**Crystals that contain tantalum, calculated volumes per atom**

The table lists the volumes per atom of 11 crystals that contain tantalum, calculated with PBEsol in VASP 6.6.1. Unlike the other columns, the mean atomic mass comes from the formula alone.

```
crystal,structure,mean atomic mass (u),volume per atom (Å³)
Ta3Mo2,I4/mmm,146.9,16.6
Ta4CN2,I-4m2,109.1,11.8
HfTaAlC,P-3m1,99.6,15.2
HfTaNiSi2,I-4m2,94.9,15.5
Ta4Se3SN4,I4mm,87.4,13.4
Ta4Si7Ge,Imm2,82.8,14.6
Ta3Nb2N5,Amm2,79.9,10.7
HfTa2SiC4,P3m1,77.1,13.4
Ta2Nb2CN3,P3m1,75.2,10.6
TaNb3N4,Imm2,64.5,10.4
TaNb3N4,Cm,64.5,10.7
```

The mean atomic mass mostly follows the volume per atom, being higher in crystals whose volume per atom is larger. Against this, Ta4Si7Ge has a larger volume per atom than Ta4CN2 (14.6 Å³ against 11.8 Å³) but a lower mean atomic mass (82.8 u against 109.1 u). The largest volume per atom belongs to Ta3Mo2 (16.6 Å³), the smallest volume per atom to TaNb3N4 (Imm2) (10.4 Å³). Mean volume per atom: 11.3 Å³ for the 6 crystals that contain nitrogen, 15.1 Å³ for the rest. Some of these crystals exist only on paper, and calculations of this kind do not show whether all of them can be made.